# Density, density of states near the Fermi level, net spin moment per atom and Fermi velocity of crystals with the Heusler structure

What follows are the calculated density, density of states near the Fermi level, net spin moment per atom and Fermi velocity of 11 crystals with the Heusler structure. The method was PBEsol, and the program was GPAW 26.7.0.

\begin{tabular}{lrrrr}
\hline
crystal & density (g/cm³) & DOS within 0.2 eV of the Fermi level (states/eV per atom) & net moment per atom (μB) & mean Fermi velocity (×10⁵ m/s) \\
\hline
TiAl2Ru & 5.871 & 1.0 & 0.10 & 2.54 \\
Co2WSi & 11.538 & 1.4 & 0.22 & 2.01 \\
Al2CoPt & 9.846 & 0.4 & 0.24 & 4.99 \\
AlCo2W & 11.041 & 1.0 & 0.46 & 2.14 \\
VAlCo2 & 7.027 & 0.5 & 0.50 & 2.35 \\
CrFe2Si & 7.469 & 1.4 & 0.50 & 1.04 \\
MnBe2Co & 6.000 & 0.4 & 0.75 & 4.58 \\
MnAlCd2 & 7.347 & 0.6 & 0.88 & 4.56 \\
MnAg2Si & 8.017 & 0.3 & 1.02 & 6.67 \\
MnGaRh2 & 10.220 & 0.6 & 1.02 & 2.20 \\
Fe2CoNi & 8.567 & 1.5 & 1.97 & 2.01 \\
\hline
\end{tabular}

- In this table, the density of states near the Fermi level and the net spin moment per atom show no clear relation.
- At the top of the net spin moment per atom scale sits Fe2CoNi, with 1.97 μB. At the bottom sits TiAl2Ru, with 0.10 μB.
- On average, the net spin moment per atom is 0.44 μB for the 5 crystals that contain aluminium. For the rest, it is 0.91 μB.